## Results for crystals of three elements: band gap and density

We calculated the band gap and density of 12 crystals of three elements with AM05. The runs were done in SIESTA 5.4.2. The table below collects the results.

```
crystal,structure,band gap (eV),density (g/cm³)
SiGe4Pb3,P-43m,0.00,6.63
LiCdAg6,P4/mmm,0.00,9.48
InAuPd2,P4/mmm,0.00,13.38
LuNiSb,half-Heusler,0.28,10.07
Ga2InN3,I-4m2,0.74,6.37
CsGeCl3,cubic perovskite,0.82,3.51
CaZnO2,P4/mmm,1.01,4.84
SrMg2Sb2,P-3m1,1.07,4.18
ZnIn2O4,spinel,1.25,6.57
MgZn2O3,C222_1,1.63,4.70
Sr3ZnO4,Cmmm,1.99,5.28
CaCdF4,P4/mmm,4.26,4.78
```

A larger band gap usually goes with a lower density in this set. Compare Sr3ZnO4 with CsGeCl3. The band gap is larger for Sr3ZnO4 (1.99 eV against 0.82 eV). The density is higher for Sr3ZnO4 (5.28 g/cm³ against 3.51 g/cm³). Among these crystals, the density is highest for InAuPd2 (13.38 g/cm³). It is lowest for CsGeCl3 (3.51 g/cm³). We separate the 3 crystals that contain indium from the rest. Their mean density is 8.77 g/cm³, against 5.94 g/cm³ for the others.